The table lists mean nearest-neighbour distance and effective electron mass for 8 single layers, all calculated with PBE in GPAW.

| crystal | mean nearest-neighbour distance (Å) | electron mass (mₑ) |
|---|---|---|
| Bi5SbTe9 | 3.09 | 0.094 |
| GeSb2Te4 | 3.00 | 0.094 |
| Ga2BiSbTe6 | 2.79 | 0.205 |
| Bi5SbS9 | 2.75 | 0.160 |
| Mo4Te4Se3S | 2.57 | 0.707 |
| Bi5SbSe9 | 2.88 | 0.116 |
| In2SeS | 2.61 | 0.212 |
| Bi3AsSe6 | 2.79 | 0.119 |

In crystals whose effective electron mass is larger, the mean nearest-neighbour distance is mostly smaller. Compare Ga2BiSbTe6 with Bi5SbS9: Ga2BiSbTe6 has the larger effective electron mass (0.205 mₑ against 0.160 mₑ) but the larger mean nearest-neighbour distance (2.79 Å against 2.75 Å).